Calculated values of minimum direct gaps for a set of crystals of four elements

This table collects 8 crystals of four elements. Their minimum direct gaps were calculated with VASP at the RPBE level. Structure relaxation was done in an earlier step, using PBE. The mean atomic mass column needs no calculation of its own, since the formula fixes it.

| crystal | structure | minimum direct gap (eV) | mean atomic mass (u) |
|---|---|---|---|
| AlIn2BN4 | Cm | 0.677 | 40.4 |
| Ba2ZrSnO6 | Fm-3m | 3.818 | 58.1 |
| Ca2ZrHfS6 | R3 | 1.669 | 54.2 |
| BaCaZr2O6 | P4/mmm | 3.584 | 45.6 |
| Li2Be2CS | P4mm | 2.102 | 12.7 |
| LaScNb2O8 | I-4 | 3.564 | 41.5 |
| CuBiSeO | P4/nmm | 0.394 | 91.9 |
| Ba2ZrTiO6 | Amm2 | 3.205 | 51.0 |

In this table, mean atomic mass and minimum direct gap do not appear to be related in any clear way. The 3 crystals that contain barium have a mean minimum direct gap of 3.536 eV. The others average 1.681 eV.